We take 7 crystals of space group P4/mmm and compare their elastic constant C44 and density, calculated with PBEsol using the unnamed plane-wave code.

| crystal | C44 (GPa) | density (g/cm³) |
|---|---|---|
| TaAlC2 | 164.6 | 9.29 |
| Lu5Y2GaN8 | 131.8 | 9.83 |
| Ba2HfNbO6 | 82.7 | 7.65 |
| SrSn2PbO6 | 81.5 | 7.76 |
| Ba2RuPbO6 | 56.3 | 7.77 |
| La2TiRuO6 | 10.1 | 7.22 |
| GaAlAs2 | 8.6 | 5.57 |

On the whole, the crystals with a higher elastic constant C44 are also the ones with a higher density. The trend fails for Ba2HfNbO6 and Ba2RuPbO6. Ba2HfNbO6 leads in elastic constant C44, 82.7 GPa to 56.3 GPa, and yet its density of 7.65 g/cm³ is lower than the 7.77 g/cm³ of Ba2RuPbO6. Looking at density, the range runs from 5.57 g/cm³ for GaAlAs2 up to 9.83 g/cm³ for Lu5Y2GaN8.